For 7 crystals that contain silicon, the density, minimum direct gap and volume per atom were computed with VASP 6.6.1 using rSCAN. The values are collected in the table below.

| crystal | structure | density (g/cm³) | minimum direct gap (eV) | volume per atom (Å³) |
|---|---|---|---|---|
| SiO2 | Ima2 | 1.855 | 6.7 | 17.93 |
| SiC | zinc blende | 3.238 | 5.1 | 10.28 |
| Sc2Si2O7 | Fd-3m | 4.287 | 4.4 | 9.09 |
| Si3Ge3N8 | R-3m | 5.408 | 3.3 | 9.08 |
| TiSi2GeO8 | Immm | 4.782 | 2.1 | 8.82 |
| SiGe | Pmma | 3.905 | 0.8 | 21.41 |
| Si5Ge | Cmc2_1 | 2.682 | 0.7 | 21.99 |

A higher density generally goes along with a smaller volume per atom in this table. Counter to this trend, the density of Si3Ge3N8 (5.408 g/cm³) is higher than that of TiSi2GeO8 (4.782 g/cm³), and yet the volume per atom of Si3Ge3N8 (9.08 Å³) is larger than that of TiSi2GeO8 (8.82 Å³). Of the two, Si3Ge3N8 has both the larger volume per atom and the higher density. The mean atomic mass resolves this: 29.6 u for Si3Ge3N8, 25.4 u for TiSi2GeO8. With density defined as mass over volume per atom, the heavier atoms of Si3Ge3N8 account for the difference. No crystal in the table exceeds Si5Ge in volume per atom (21.99 Å³), and none falls below TiSi2GeO8 (8.82 Å³).